## Crystals of space group P-43m: Young's modulus and elastic constant C12

The table lists the Young's modulus and elastic constant C12 of 9 crystals of space group P-43m, as calculated with r2SCAN in the unnamed plane-wave code.

| crystal | Young's modulus (GPa) | C12 (GPa) |
|---|---|---|
| GeSn4C3 | 158.1 | 73 |
| Si7Sn | 145.4 | 56 |
| ZnBe3Se4 | 117.0 | 53 |
| Ge7Sn | 115.2 | 42 |
| Sn5C3 | 109.7 | 69 |
| Al4SbAs3 | 102.9 | 51 |
| BeCu3S4 | 89.0 | 77 |
| Li3NbS4 | 17.3 | 1 |
| Cu4SO | 7.5 | 92 |

No systematic connection between the elastic constant C12 and the Young's modulus can be made out from the values listed. For the 3 crystals that contain sulfur, the Young's modulus averages 37.9 GPa. The remaining crystals average 124.7 GPa.